Using Quantum ESPRESSO with PBEsol, we obtained the electron affinity, ionisation energy and band gap of 15 films with (010) faces, listed below.

```
crystal,crystal structure,film,electron affinity (eV),ionisation energy (eV),band gap (eV)
Ti2N2O(010),Cc,7.7 Å,4.6,6.332,1.72
AlH3(010),Pnnm,3.7 Å,3.0,6.110,3.07
Mg4TeSe3(010),Cm,8.6 Å,3.5,6.100,2.60
Ca2ZrSnS6(010),P2_1/c,7.0 Å,4.6,5.878,1.24
Zn3SeS2(010),Imm2,11.6 Å,3.8,5.762,1.96
Al2GaIn2P5(010),Cm,7.9 Å,4.2,5.502,1.31
Al2GaAs2P(010),Imm2,11.9 Å,4.3,5.271,0.97
Li5AlO4(010),Pmmn,12.8 Å,1.6,4.941,3.33
AlIn4Sb3As2(010),Cm,8.9 Å,3.9,4.793,0.88
AlInCu2O4(010),C2/m,6.1 Å,4.3,4.742,0.48
Si4GeSn(010),Cm,"8.0 Å, H-capped",3.6,4.669,1.12
Al4Ga3In2N9(010),–,"14 Å, In at the surface",4.3,4.593,0.31
Ba2TaBiO6(010),C2/m,9.0 Å,3.6,4.439,0.85
Sc5GaN6(010),C2/m,9.4 Å,2.8,3.575,0.82
La2FeS2O2(010),C2/m,7.8 Å,2.7,2.804,0.15
```

In this set, the ionisation energy spans 2.804 eV (La2FeS2O2(010)) to 6.332 eV (Ti2N2O(010)). As a general tendency, the ionisation energy is higher in crystals whose band gap is larger.

An exception appears for Li5AlO4(010) and Ti2N2O(010), where Li5AlO4(010) has the larger band gap (3.33 eV against 1.72 eV) but a lower ionisation energy (4.941 eV against 6.332 eV). Another counterexample comes from Si4GeSn(010) and AlIn4Sb3As2(010). Although Si4GeSn(010) shows the larger band gap of the two, at 1.12 eV against 0.88 eV, its ionisation energy is lower, with 4.669 eV for Si4GeSn(010) and 4.793 eV for AlIn4Sb3As2(010).